For 6 crystals with the fcc structure, we calculated the density of states near the Fermi level and shear modulus with PBE+D3(BJ) in VASP, and the results are listed in the table.

```
crystal,DOS within 0.2 eV of the Fermi level (states/eV per atom),shear modulus (GPa)
Cs,1.25,1
Cd,0.38,6
K,0.75,1
Al,0.39,35
Cu,0.29,62
Ba,1.67,4
```

Here density of states near the Fermi level and shear modulus tend to go in opposite directions: where the density of states near the Fermi level is higher, the shear modulus is mostly lower. Ba and K run against this: Ba has the higher density of states near the Fermi level (1.67 states/eV per atom against 0.75 states/eV per atom), yet its shear modulus is higher (4 GPa against 1 GPa).